# Summary of work function and density of states near the Fermi level for films with (100) faces

The work function and density of states near the Fermi level of 8 films with (100) faces were calculated with VASP at the r2SCAN+rVV10 level and are collected in the table. Before the calculations, the structures were relaxed using PBEsol.

```
crystal          crystal structure                     film  work function (eV)  DOS within 0.2 eV of the Fermi level (states/eV per atom)
CoNiSi4(100)                  C2/m                   12.3 Å                5.08                                                       0.24
Ir2Ru3B10(100)                   –   7 Å, Ir at the surface                5.33                                                       0.28
TiPt4Si2Ge(100)                  –  10 Å, Ti at the surface                4.56                                                       0.43
ZrGa3(100)                  I4/mmm                    9.7 Å                4.34                                                       0.54
LaYNi4Si4(100)                   –    8 Å, Y at the surface                4.37                                                       0.64
NiSi(100)                     Pnma                    5.1 Å                5.02                                                       0.70
TaVN2(100)                    Imm2                    5.7 Å                4.47                                                       0.73
LaFeSi(100)                      –   8 Å, La at the surface                3.27                                                       1.07
```

Crystals with a larger work function tend to have a lower density of states near the Fermi level. Not every pair fits. NiSi(100) has a work function of 5.02 eV and ZrGa3(100) one of 4.34 eV, yet the density of states near the Fermi level of NiSi(100) (0.70 states/eV per atom) is higher than that of ZrGa3(100) (0.54 states/eV per atom). Ir2Ru3B10(100) has the largest work function in the table (5.33 eV), and LaFeSi(100) the smallest work function (3.27 eV).